### Mean nearest-neighbour distance, minimum direct gap and density for a set of crystals that contain silver

Here are 18 crystals that contain silver with their mean nearest-neighbour distance, minimum direct gap and density, all calculated with r2SCAN in VASP 6.6.1. Whether all of these crystals can be made is not something these calculations show, and some exist only on paper.

```
crystal,structure,mean nearest-neighbour distance (Å),minimum direct gap (eV),density (g/cm³)
Ag2CO3,P2_1/m,1.599,1.530,6.1
AgI,Cmcm,2.981,1.718,6.7
GaAgSe2,P3m1,2.577,0.654,6.4
AgI,wurtzite,2.845,1.829,5.5
Cs2YAgBr6,Fm-3m,3.029,4.258,4.4
YAgTe2,P3m1,2.847,2.002,5.9
Rb2AgI3,P-3m1,3.402,2.976,4.4
Ag6SbPS6,R3,2.355,1.872,5.4
Ag4Br3Cl,Pm-3m,2.864,3.347,6.2
Cs2AgPCl6,Fm-3m,2.706,2.229,3.8
TlAgS,Pnma,2.722,0.629,7.8
Ag2Se,Cmcm,2.556,0.907,7.1
NaAgF2,P3m1,2.333,1.391,5.3
Na2AgI3,P-3m1,3.149,3.134,4.7
AgCl,P6_3/mmc,2.609,1.780,4.7
CuAgO,P4_322,1.913,0.515,6.7
CuAg7O4,R-3m,2.005,0.258,7.1
ZnAg2O4,I4_1/a,2.010,1.094,7.1
```

The minimum direct gap is largest for Cs2YAgBr6, at 4.258 eV, and smallest for CuAg7O4, at 0.258 eV. On the whole, the density falls as the minimum direct gap rises: where the minimum direct gap is larger, the density tends to be lower. Compare Ag4Br3Cl with AgCl. The minimum direct gap is 3.347 eV for Ag4Br3Cl and 1.780 eV for AgCl. The density is 6.2 g/cm³ and 4.7 g/cm³. So Ag4Br3Cl has the larger minimum direct gap and yet the higher density. The crystals that contain oxygen (4 of them) have a mean minimum direct gap of 0.849 eV, the others one of 2.052 eV.